Results for films that contain germanium: band gap, mean nearest-neighbour distance and density of states near the Fermi level

The table below lists the band gap, mean nearest-neighbour distance and density of states near the Fermi level of 6 films that contain germanium, as calculated with PBE+D3(BJ) in CP2K 2026.2.

```
crystal           crystal structure                    film  band gap (eV)  mean nearest-neighbour distance (Å)  DOS within 0.2 eV of the Fermi level (states/eV per atom)
Si2GeC(11-20)                   R3m                   7.0 Å          0.000                                 2.00                                                      0.206
Ba6SiGe3Sb2(010)                  –  8 Å, Sb at the surface          0.000                                 3.03                                                      0.826
SiGeC(010)                     Imm2                   5.1 Å          0.000                                 2.02                                                      0.482
Ba6SiGe3Pb2(010)                  –  8 Å, Pb at the surface          0.000                                 3.04                                                      0.920
Ba2SiGe(010)                      –  8 Å, Si at the surface          0.000                                 2.96                                                      0.886
Ba6SiGe3As2(010)                  –  8 Å, As at the surface          0.000                                 2.99                                                      0.817
```

Looking at the mean nearest-neighbour distance column, Ba6SiGe3Pb2(010) stands at the top with 3.04 Å, whereas Si2GeC(11-20), at 2.00 Å, has the smallest mean nearest-neighbour distance of the table. As a broad tendency, the crystals with a higher density of states near the Fermi level are also the ones with a larger mean nearest-neighbour distance, though not in every case. Not every pair fits the tendency. The density of states near the Fermi level of Ba2SiGe(010) (0.886 states/eV per atom) is higher than that of Ba6SiGe3Sb2(010) (0.826 states/eV per atom), but the mean nearest-neighbour distance of Ba2SiGe(010), 2.96 Å, is smaller than the 3.03 Å found for Ba6SiGe3Sb2(010).